A look at volume per atom and elastic constant C44 in crystals that contain phosphorus

The following table brings together 14 crystals that contain phosphorus, with volume per atom and elastic constant C44 for each, as calculated with PBE in the program SIESTA 5.4.2.

<table>
<tr><th>crystal</th><th>volume per atom (Å³)</th><th>C44 (GPa)</th></tr>
<tr><td>LaP (rock salt)</td><td>27.886</td><td>34.5</td></tr>
<tr><td>NaHgP (P6_3mc)</td><td>25.570</td><td>4.2</td></tr>
<tr><td>YP (rock salt)</td><td>22.776</td><td>47.8</td></tr>
<tr><td>Al2AsP (R3m)</td><td>22.484</td><td>38.1</td></tr>
<tr><td>GaP (R-3m)</td><td>21.363</td><td>41.4</td></tr>
<tr><td>GaAlP2 (P3m1)</td><td>21.117</td><td>38.6</td></tr>
<tr><td>CaMn2AsP (P3m1)</td><td>19.699</td><td>47.0</td></tr>
<tr><td>Ti2PI (P-6m2)</td><td>19.309</td><td>63.0</td></tr>
<tr><td>Al6P5N (P31m)</td><td>18.916</td><td>41.3</td></tr>
<tr><td>ZrP (rock salt)</td><td>18.482</td><td>50.5</td></tr>
<tr><td>Ti4P2IBr (P-6m2)</td><td>18.294</td><td>68.4</td></tr>
<tr><td>PtP2 (Pa-3)</td><td>15.989</td><td>98.0</td></tr>
<tr><td>ReMoP2 (P-3m1)</td><td>14.522</td><td>200.1</td></tr>
<tr><td>W3P2C (R32)</td><td>13.379</td><td>177.5</td></tr>
</table>

Of all the crystals listed, ReMoP2 has the highest elastic constant C44, namely 200.1 GPa, and NaHgP the lowest, namely 4.2 GPa. There is a general trend linking the two properties. Crystals whose volume per atom is larger mostly have an elastic constant C44 that is lower. Not every crystal follows suit. Although YP exceeds GaAlP2 in volume per atom, with 22.776 Å³ against 21.117 Å³, its elastic constant C44 of 47.8 GPa is higher than that of GaAlP2, which is 38.6 GPa.